A table of formation energy, density, mean nearest-neighbour distance and minimum direct gap for crystals of space group C222_1 that contain oxygen

Collected here are 14 crystals of space group C222_1 that contain oxygen together with their formation energy, density, mean nearest-neighbour distance and minimum direct gap, as calculated in VASP with PBEsol.

\begin{tabular}{lrrrr}
\hline
crystal & formation energy (eV/atom) & density (g/cm³) & mean nearest-neighbour distance (Å) & minimum direct gap (eV) \\
\hline
La3TaO7 & -3.4653 & 7.20 & 2.1525 & 3.740 \\
Y3TaO7 & -3.5309 & 6.45 & 2.0885 & 3.756 \\
Na2ZnSnO4 & -1.6059 & 4.07 & 2.0317 & 1.700 \\
Sc3TaO7 & -3.3681 & 5.59 & 2.0155 & 3.507 \\
Na2ZnGeO4 & -1.7685 & 3.80 & 1.9159 & 2.719 \\
LaSb3O9 & -1.5794 & 4.71 & 1.9133 & 1.627 \\
TaAl3O7 & -2.6841 & 5.63 & 1.8766 & 2.954 \\
Na2HgSiO4 & -1.8578 & 4.83 & 1.8750 & 1.738 \\
Na2CdSiO4 & -2.0690 & 3.65 & 1.8702 & 2.528 \\
Na2ZnSiO4 & -2.1938 & 3.30 & 1.8411 & 3.315 \\
LaAs3O9 & -1.7200 & 4.17 & 1.7421 & 2.985 \\
SnSiO4 & -2.1096 & 3.59 & 1.6876 & 2.981 \\
SiO2 & -2.8832 & 2.16 & 1.6151 & 5.598 \\
LaN3O9 & -0.7711 & 2.55 & 1.3934 & 0.736 \\
\hline
\end{tabular}

Of the crystals in the table, SiO2 has the largest minimum direct gap, at 5.598 eV, while LaN3O9 has the smallest, at 0.736 eV. Crystals with a higher formation energy tend to have a smaller minimum direct gap. LaAs3O9 and Na2CdSiO4 provide a counterexample. The formation energy of LaAs3O9 is higher (-1.7200 eV/atom against -2.0690 eV/atom), but the minimum direct gap of LaAs3O9 is larger (2.985 eV against 2.528 eV). Along the series Na2ZnSiO4 3.315 eV, Na2CdSiO4 2.528 eV, Na2HgSiO4 1.738 eV, in which a single element moves down its group, the minimum direct gap falls at each step.